## Calculated band gaps of crystals of space group R32

Below are the band gaps of 9 crystals of space group R32. They were calculated with PBE. The program was CP2K. The geometries come from an earlier relaxation with PBEsol, a separate method. The mean atomic mass is not a result of the calculations. It follows from the formula of each crystal.

| crystal | mean atomic mass (u) | band gap (eV) |
|---|---|---|
| VAlO3 | 25 | 0.00 |
| NaLiNb2O6 | 31 | 2.30 |
| KLiNb2O6 | 33 | 1.91 |
| Na2TaNO6 | 34 | 1.35 |
| RbLiNb2O6 | 37 | 1.73 |
| CsLiNb2O6 | 42 | 1.48 |
| HfAl2PbO6 | 54 | 2.32 |
| Hf2TiN3 | 74 | 0.00 |
| Au10SbAs | 181 | 0.00 |

In the series NaLiNb2O6 2.30 eV, KLiNb2O6 1.91 eV, RbLiNb2O6 1.73 eV, CsLiNb2O6 1.48 eV, one element is replaced by the next one down its group. The band gap decreases with each step. Sorting these crystals by band gap gives no clear pattern in the mean atomic mass. 4 crystals in the table contain niobium. Their mean band gap is 1.85 eV. The mean for the other crystals is 0.73 eV.